**Films with (001) faces and their band gap and ionisation energy**

The table below lists the band gap and ionisation energy of 13 films with (001) faces, all calculated at the PBE level with SIESTA. Before these calculations, the structures were relaxed using PBEsol.

| crystal | crystal structure | film | band gap (eV) | ionisation energy (eV) |
|---|---|---|---|---|
| TiGeO4(001) | P-42_1m | 5.9 Å | 2.8 | 7.72 |
| ZnWO4(001) | – | 7 Å, O at the surface | 2.2 | 7.52 |
| ZrGeO4(001) | I4_1/a | 10.5 Å | 3.7 | 7.32 |
| BiVO4(001) | I4_1/a | 5.8 Å | 2.6 | 7.03 |
| Al2Ga2GeO8(001) | C2/m | 15.2 Å | 1.4 | 6.65 |
| Al2O3(001) | C2/m | 5.5 Å | 3.1 | 6.64 |
| ScTaO4(001) | C2/m | 6.5 Å | 3.9 | 6.48 |
| Na2CdSnS4(001) | I-42m | 13.1 Å | 0.7 | 6.07 |
| KNa2SbS4(001) | I-42m | 3.9 Å | 2.5 | 5.96 |
| SnF2(001) | P2_12_12_1 | 8.2 Å | 3.8 | 5.59 |
| La2SO6(001) | C2/c | 4.0 Å | 4.8 | 5.13 |
| BaLa2ZrO6(001) | P2_1/c | 12.0 Å | 3.0 | 3.91 |
| Na3AlP2(001) | Ibam | 9.0 Å | 1.1 | 3.64 |

As far as these crystals are concerned, the ionisation energy and the band gap seem to vary independently. With ionisation energies of 6.07 eV and 5.96 eV, Na2CdSnS4(001) and KNa2SbS4(001) are hardly distinguishable in this respect, yet the band gap is 0.7 eV for the one and 2.5 eV for the other. No crystal in the table exceeds TiGeO4(001) in ionisation energy (7.72 eV), and none falls below Na3AlP2(001) (3.64 eV).